## Computed net spin moments per atom of crystals that contain nickel

The net spin moments per atom shown here for 18 crystals that contain nickel were obtained by calculation, with LDA as the method and GPAW as the program. The geometry of each crystal comes from an earlier relaxation with PBE. Unlike the other columns, the mean atomic mass needs no calculation beyond the chemical formula.

```
crystal       structure  net moment per atom (μB)  mean atomic mass (u)
CoNiSi2            Pmm2                     0.001                  43.4
FeNi             P4/mmm                     1.603                  57.3
MnNi3        Cu3Au type                     1.097                  57.8
FeNi3        Cu3Au type                     1.168                  58.0
Co2NiCu           P-6m2                     0.967                  60.0
Co4Ni3Cu5          Pmm2                     0.661                  60.8
V4Ni4Si3Pb        P-43m                     0.298                  60.8
CoNi2Cu3           Pmmm                     0.433                  61.2
CoNiCu2            Pmm2                     0.473                  61.2
MnNiGe         P6_3/mmc                     0.891                  62.1
CoNi2Pd          I4/mmm                     0.852                  70.7
CoNiCuPd           Pmm2                     0.627                  71.9
NiCuRh             I4mm                     0.244                  75.0
CdNiAg3Se4        P-43m                     0.044                  90.1
Fe2NiPt            Pmmm                     1.594                  91.4
FeCoNiPt           Pmmm                     1.389                  92.1
Co2Ni2PdPt3        Pmm2                     0.835                 115.9
NiIr              Fd-3m                     0.440                 125.5
```

- The largest net spin moment per atom in the table belongs to FeNi, at 1.603 μB, and the smallest to CoNiSi2, at 0.001 μB.
- We see no systematic link between the net spin moment per atom and the mean atomic mass among these crystals.
- The 4 crystals that contain iron have a mean net spin moment per atom of 1.438 μB, the others one of 0.562 μB.